Fermi velocity, density of states near the Fermi level, volume per atom and lattice parameter c of crystals of the NiAs type

For 12 crystals of the NiAs type, Fermi velocity, density of states near the Fermi level, volume per atom and lattice parameter c were computed using LAK in VASP 6.6.1, and the results are collected below.

```
crystal  mean Fermi velocity (×10⁵ m/s)  DOS within 0.2 eV of the Fermi level (states/eV per atom)  volume per atom (Å³)  c (Å)
CoB                                 4.7                                                      0.204                 8.214  3.767
VN                                  2.7                                                      0.301                 8.719  5.210
MoC                                 3.6                                                      0.381                10.727  5.724
PtB                                 6.4                                                      0.404                11.237  3.687
CoSn                                3.5                                                      0.834                17.575  5.286
NiSb                                6.5                                                      0.462                18.140  5.242
CuSn                               11.5                                                      0.313                19.765  5.120
PtSb                                7.9                                                      0.448                21.904  5.624
PdSb                                8.0                                                      0.460                22.216  5.825
SiSn                               10.6                                                      0.444                23.313  6.820
CrTe                                4.0                                                      0.392                24.949  6.521
GeSn                               10.8                                                      0.440                26.105  6.835
```

- Broadly, where the volume per atom is larger, the lattice parameter c is larger too.
- Compare CuSn with MoC. The volume per atom of CuSn is 19.765 Å³, that of MoC 10.727 Å³, and yet the lattice parameter c of CuSn (5.120 Å) is smaller than that of MoC (5.724 Å).
- At 6.835 Å, the lattice parameter c of GeSn is the largest in the set, while PtB sits at the bottom with 3.687 Å.
- Down one group of the periodic table the lattice parameter c changes direction along the way: NiSb 5.242 Å, PdSb 5.825 Å, PtSb 5.624 Å.